**Computed mean nearest-neighbour distance and formation energy across crystals that contain germanium**

This table summarizes mean nearest-neighbour distance and formation energy of 11 crystals that contain germanium, as computed at the optB86b-vdW level with VASP 6.6.1. Unlike the other columns, the mean atomic mass comes from the formula alone.

```
crystal            mean nearest-neighbour distance (Å)  formation energy (eV/atom)  mean atomic mass (u)
GePb2C (P3m1)                                   2.5918                        0.97                124.76
Si2GeC (P3m1)                                   2.1762                        0.17                 35.20
Cr3Ge (P6_3/mmc)                                2.4619                        0.05                 57.15
WGe2 (I4/mmm)                                   2.6891                        0.05                109.70
SiGe7 (P3m1)                                    2.4687                        0.02                 67.06
MnNiGe (P6_3/mmc)                               2.4317                       −0.22                 62.09
MoSiGe (P3_212)                                 2.6156                       −0.25                 65.55
TiNi4Ge3 (Im-3m)                                2.5452                       −0.28                 62.57
Co2Ni2Si3Ge (Pm)                                2.2825                       −0.46                 49.02
Pd4SiGe (C2/m)                                  2.4627                       −0.50                 87.73
HfTiGe2 (Amm2)                                  2.6534                       −0.50                 92.90
```

Where the mean atomic mass is higher, the mean nearest-neighbour distance is usually larger too. An exception is GePb2C, whose mean atomic mass of 124.76 u exceeds that of HfTiGe2 (92.90 u), yet whose mean nearest-neighbour distance (2.5918 Å) is smaller than that of HfTiGe2 (2.6534 Å). Among all entries, WGe2 has the largest mean nearest-neighbour distance at 2.6891 Å, while Si2GeC has the smallest at 2.1762 Å.